Formation energy and maximum atomic spin moment for a set of crystals of space group C2/m that contain oxygen

For 9 crystals of space group C2/m that contain oxygen, the table gives formation energy and maximum atomic spin moment. The values come from PBE+U calculations run in VASP 6.6.1.

| crystal | formation energy (eV/atom) | max. spin moment of an atom (μB) |
|---|---|---|
| V4Sn2O9F2 | -2.347 | 1.13 |
| Rb2CoTe2O6 | -1.636 | 2.74 |
| Rb2K4Fe2O5 | -1.494 | 3.65 |
| Cs6Fe2O5 | -1.433 | 3.65 |
| RbFe2Ag7O6 | -0.631 | 3.71 |
| CrFe2Sb3O9 | -1.753 | 4.21 |
| Li3Cr2Fe2O8 | -2.072 | 4.29 |
| Fe7IrO12 | -1.367 | 4.32 |
| MgMn3Ge2O8 | -2.185 | 4.61 |

Across these crystals, knowing the maximum atomic spin moment says little about the formation energy. Formation energy ranges from -2.347 eV/atom for V4Sn2O9F2 up to -0.631 eV/atom for RbFe2Ag7O6. Averaged over the 3 crystals that contain rubidium, the formation energy is -1.254 eV/atom. The remaining crystals average -1.859 eV/atom.